Crystals of space group P3m1 that contain sulfur: calculated volume per atom, density and formation energy

The volume per atom, density and formation energy of 6 crystals of space group P3m1 that contain sulfur are listed below. They were computed with MACE, using MACE-MPA-0.

```
crystal     volume per atom (Å³)  density (g/cm³)  formation energy (eV/atom)
Mg6TeSeS4                  25.65              2.6                     -1.2739
LaYS3                      25.39              4.2                     -2.0526
ZnCd3S4                    24.73              4.5                     -0.6671
Zn2Cd2SeS3                 24.03              4.6                     -0.6845
NaCu4S2O2                  14.40              4.8                     -0.4594
Ta2CuAgS4                  17.67              7.8                     -0.7536
```

The formation energy is highest for NaCu4S2O2, with -0.4594 eV/atom. It is lowest for LaYS3, with -2.0526 eV/atom. As a tendency, the volume per atom is smaller in crystals whose formation energy is higher. This does not hold for every pair. ZnCd3S4 and Ta2CuAgS4 go against this tendency. The formation energy of ZnCd3S4 is higher, -0.6671 eV/atom against -0.7536 eV/atom. Yet its volume per atom is larger, 24.73 Å³ against 17.67 Å³.